The band gaps of 9 crystals of three elements were calculated with PBE+D2 in Quantum ESPRESSO 7.5 and are listed below. Before these calculations, the structures had been relaxed with PBE+D3(BJ). Mean atomic mass: taken from the formula, not from the calculations.

```
crystal          mean atomic mass (u)  band gap (eV)
BSbP2 (P3m1)                     48.6            0.0
AlB3As4 (Imm2)                   44.9            0.0
B5SbP6 (Amm2)                    30.1            0.0
NbMoSe4 (P-6m2)                  84.1            0.0
Ga3InTe4 (P3m1)                 104.3            0.2
MoTeSe (P-3m1)                  100.8            0.3
Ga3InSe4 (P3m1)                  80.0            0.5
Ga3InS4 (P3m1)                   56.5            1.2
AlClO (Pmmn)                     26.1            5.8
```

Down the group, the band gap falls throughout: Ga3InS4 1.2 eV, Ga3InSe4 0.5 eV, Ga3InTe4 0.2 eV. Band gap and mean atomic mass appear unrelated in these data.